### Computed electron affinity, ionisation energy and minimum direct gap for films with (010) faces

For 12 films with (010) faces, the electron affinity, ionisation energy and minimum direct gap were calculated with HSE06@PBE in GPAW and are given in the table. The structures were not relaxed with the method used here but with PBE.

| crystal | crystal structure | film | electron affinity (eV) | ionisation energy (eV) | minimum direct gap (eV) |
|---|---|---|---|---|---|
| SnSiO4(010) | Cmmm | 16.3 Å | 5.4 | 8.483 | 3.158 |
| Pb2O3(010) | P2_1/c | 5.8 Å | 4.3 | 6.527 | 2.200 |
| Cd3Te2Se(010) | Imm2 | 13.8 Å | 4.1 | 5.780 | 1.696 |
| Zn6Se5S(010) | Cm | 18.1 Å | 3.9 | 6.415 | 2.524 |
| ZnBe3TeSe2S(010) | Cm | 11.4 Å | 3.9 | 6.356 | 2.494 |
| NaNO2(010) | Imm2 | 13.7 Å | 3.7 | 7.545 | 3.925 |
| Si2Sn(010) | Imm2 | 12.4 Å, H-capped | 3.6 | 4.763 | 1.176 |
| SiGe5(010) | Imm2 | 12.1 Å, H-capped | 3.5 | 4.728 | 1.548 |
| SnPb2S3(010) | P2_1/m | 8.4 Å | 3.1 | 5.065 | 2.033 |
| NaAlO2(010) | Pna2_1 | 7.1 Å | 2.4 | 7.043 | 4.639 |
| SiO2(010) | Cc | 4.4 Å | 2.4 | 9.670 | 7.274 |
| ZrO2(010) | P2_1/c | 7.9 Å | 1.4 | 4.931 | 3.579 |

Crystals with a higher ionisation energy tend to have a larger minimum direct gap. An exception appears when Pb2O3(010) is compared with ZrO2(010). With an ionisation energy of 6.527 eV against 4.931 eV, Pb2O3(010) has the higher ionisation energy, while its minimum direct gap (2.200 eV) is smaller than that of ZrO2(010) (3.579 eV). Among these crystals, the minimum direct gap is largest for SiO2(010) (7.274 eV) and smallest for Si2Sn(010) (1.176 eV).